Lithium interstitials: maximum gap near the Fermi level and defect formation energy

All 11 lithium interstitials in the table were run with r2SCAN+rVV10 in the unnamed plane-wave code, and the columns give maximum gap near the Fermi level and defect formation energy.

```
crystal,crystal structure,defect,max. gap near the Fermi level (eV),defect formation energy (eV)
LiBiO3,R-3,"Li interstitial, cell of 41 atoms",1.58,-2.515
LiAsSe2,C2/m,"Li interstitial, cell of 33 atoms",0.22,-1.217
MnNiHO3,Cmc2_1,"Li interstitial, cell of 25 atoms",1.18,-0.283
SnS,Pnma,"Li interstitial, cell of 33 atoms",0.88,-0.130
In2O3,Pbcn,"Li interstitial, cell of 41 atoms",1.53,0.378
Na7Al3O8,P-1,"Li interstitial, cell of 37 atoms",3.55,1.313
ZrO2,P4_2/nmc,"Li interstitial, cell of 25 atoms",4.35,1.886
Si3N4,P6_3/m,"Li interstitial, cell of 43 atoms",4.88,2.521
Sc2InN3,P-3m1,"Li interstitial, cell of 49 atoms",1.08,2.618
KMgF3,cubic perovskite,"Li interstitial, cell of 41 atoms",8.24,3.858
MgO,rock salt,"Li interstitial, cell of 55 atoms",5.71,5.932
```

The Li interstitial in MgO has the highest defect formation energy here (5.932 eV), and the Li interstitial in LiBiO3 the lowest (-2.515 eV). By and large, the maximum gap near the Fermi level is larger for crystals whose defect formation energy is higher. An exception shows up with the Li interstitial in SnS, whose defect formation energy of -0.130 eV is higher than that of the Li interstitial in LiBiO3 (-2.515 eV). Its maximum gap near the Fermi level, 0.88 eV, is nonetheless smaller than the 1.58 eV of the Li interstitial in LiBiO3. The defects are neutral, and their energies are for atoms exchanged with the pure elements.